A table of mean nearest-neighbour distance and density for crystals of space group P4/mmm

For 9 crystals of space group P4/mmm, I calculated the mean nearest-neighbour distance and density with PBEsol, using GPAW. The values are collected below. The mean atomic mass is listed for reference. It was not computed. It is fixed by the formula.

| crystal | mean nearest-neighbour distance (Å) | mean atomic mass (u) | density (g/cm³) |
|---|---|---|---|
| Sr2TeO | 3.05 | 79.71 | 4.7 |
| Pb6TeSe2S3 | 3.00 | 135.41 | 8.1 |
| NaSc2AgTe4 | 2.93 | 91.40 | 6.0 |
| Li2InAs | 2.77 | 50.91 | 4.9 |
| Cd4Se3S | 2.74 | 89.83 | 6.9 |
| Sr2NbBiO6 | 2.21 | 57.31 | 6.2 |
| TiNbC2 | 2.18 | 41.20 | 6.5 |
| MnFe3N | 2.01 | 47.30 | 7.5 |
| CrWO6 | 1.83 | 41.48 | 5.4 |

Which crystal has the largest mean nearest-neighbour distance? It is Sr2TeO, at 3.05 Å. The smallest belongs to CrWO6, at 1.83 Å. Now compare mean nearest-neighbour distance and mean atomic mass. Crystals with a larger mean nearest-neighbour distance mostly have a higher mean atomic mass as well. This is a tendency, not a strict rule. Not every pair follows the trend. For Sr2TeO the mean nearest-neighbour distance is 3.05 Å and the mean atomic mass is 79.71 u. For NaSc2AgTe4 they are 2.93 Å and 91.40 u. So Sr2TeO has the larger mean nearest-neighbour distance, but its mean atomic mass is lower.

Some of these crystals exist only on paper. Calculations like these do not settle whether they can be made.